The table lists density of states near the Fermi level and work function for 8 films with (001) faces, all computed with PBE in GPAW 26.7.0. Relaxation was done separately, with LDA.

```
crystal,crystal structure,film,DOS within 0.2 eV of the Fermi level (states/eV per atom),work function (eV)
Co2C(001),Pnnm,7.1 Å,1.435,5.14
NiCu(001),–,"8 Å, Cu at the surface",1.233,4.64
TiSi(001),Pnma,4.9 Å,1.156,4.34
Ni2CuAg(001),–,"8 Å, Ag at the surface",1.011,4.32
Nb2W3Mo2(001),C2/m,14.0 Å,0.714,4.02
Hf2Ta3(001),C2/m,8.7 Å,1.190,3.56
NbC(001),rock salt,4.4 Å,0.360,3.32
Ti4Si3C(001),–,"10 Å, C at the surface",0.717,3.16
```

The largest work function belongs to Co2C(001) (5.14 eV) and the smallest to Ti4Si3C(001) (3.16 eV). The work function and the density of states near the Fermi level tend to move together: larger work function, higher density of states near the Fermi level. An exception: Ni2CuAg(001) has a larger work function than Hf2Ta3(001) (4.32 eV, 3.56 eV), and still its density of states near the Fermi level is lower (1.011 states/eV per atom, 1.190 states/eV per atom).